**Crystals of three elements: bulk modulus and band gap from calculations**

The table below lists 6 crystals of three elements with their bulk modulus and band gap. All of these values come from r2SCAN calculations run in GPAW 26.7.0.

```
crystal   structure  bulk modulus (GPa)  band gap (eV)
Cs2PtCl6      Fm-3m                13.1            2.3
MnNi2Sb     Heusler               149.8            0.0
ZnSiP2        I-42d                94.5            1.6
HgCdSe2        P3m1                50.7            0.2
Ga2TeS2      I4_1md                30.8            2.5
LiMgPd2     Heusler                92.4            0.0
```

Roughly speaking, the crystals with the larger band gap are the ones with the lower bulk modulus, though there are exceptions. Not every pair fits. For ZnSiP2 the band gap is 1.6 eV and for HgCdSe2 it is 0.2 eV, so ZnSiP2 is ahead there. Its bulk modulus, however, is higher: 94.5 GPa for ZnSiP2, 50.7 GPa for HgCdSe2.